This table records the calculated formation energy, Debye temperature, bulk modulus and Young's modulus for 6 crystals that contain nitrogen. All calculations were done with PET-OMat-S in UPET.

```
crystal     structure  formation energy (eV/atom)  elastic Debye temperature (K)  bulk modulus (GPa)  Young's modulus (GPa)
Al4PN3           P3m1                       -1.03                          736.0               142.2                 201.48
Y2Sc3In3N8       Pmm2                       -1.04                          572.3               166.1                 254.25
ZrHf3N4          Imm2                       -1.77                          502.0               237.8                 358.45
HfMoN2           Imm2                       -0.98                          548.5               282.0                 391.77
Ta5NbN6            Cm                       -1.17                          545.2               307.5                 451.26
TaNb2CN2         Amm2                       -0.91                          653.6               304.8                 486.72
```

The highest Young's modulus in the table was found for TaNb2CN2 (486.72 GPa), the lowest Young's modulus for Al4PN3 (201.48 GPa). Crystals with a higher bulk modulus mostly had a higher Young's modulus as well. Against this tendency, Ta5NbN6 had a higher bulk modulus than TaNb2CN2 (307.5 GPa against 304.8 GPa) but a Young's modulus that was lower (451.26 GPa against 486.72 GPa).